Arsenic-doped crystals: calculated substitution energy and distance to the site's neighbours

For 10 arsenic-doped crystals, the substitution energy and distance to the site's neighbours given in the table were obtained from r2SCAN calculations performed with VASP.

| crystal | crystal structure | defect | substitution energy (eV) | mean distance to neighbours (Å) |
|---|---|---|---|---|
| Nb2PC | P6_3/mmc | As-doped, cell of 32 atoms | 0.59 | 2.6311 |
| Sb | R-3m | As-doped, cell of 32 atoms | 0.07 | 2.7411 |
| Si | Ia-3 | As-doped, cell of 32 atoms | 0.30 | 2.4430 |
| Hg3Te2Se | I-4m2 | As-doped, cell of 30 atoms | 1.05 | 2.5878 |
| Si3Ge2Sn2C3 | P3m1 | As-doped, cell of 30 atoms | 1.64 | 2.0668 |
| TaWN2 | Pmm2 | As-doped, cell of 24 atoms | 5.00 | 2.4092 |
| Al2Se3 | R3 | As-doped, cell of 40 atoms | 1.14 | 2.4773 |
| Si7Ge9 | P3m1 | As-doped, cell of 48 atoms | 0.61 | 2.4557 |
| ZnGaPS | R3m | As-doped, cell of 28 atoms | 2.46 | 2.3855 |
| Ta4N5 | I4/m | As-doped, cell of 36 atoms | 4.85 | 2.4122 |

A lower substitution energy is mostly found in crystals whose distance to the site's neighbours is larger. Not all pairs follow the trend. For As-doped Hg3Te2Se, the distance to the site's neighbours is larger than for As-doped Si (2.5878 Å against 2.4430 Å), while the substitution energy of As-doped Hg3Te2Se (1.05 eV) is higher than that of As-doped Si (0.30 eV).

An additional exception appears for As-doped TaWN2 and As-doped Si3Ge2Sn2C3, where the larger distance to the site's neighbours belongs to As-doped TaWN2 (2.4092 Å, as opposed to 2.0668 Å) even though the substitution energy of As-doped TaWN2 is higher (5.00 eV compared with 1.64 eV). The substitution energy ranges from 0.07 eV for As-doped Sb to 5.00 eV for As-doped TaWN2. While the distance to the site's neighbours hardly differs between As-doped TaWN2 (2.4092 Å) and As-doped ZnGaPS (2.3855 Å), the substitution energy does, being 5.00 eV for the former and 2.46 eV for the latter.

Defect energies are for neutral defects and for atoms exchanged with the pure elements.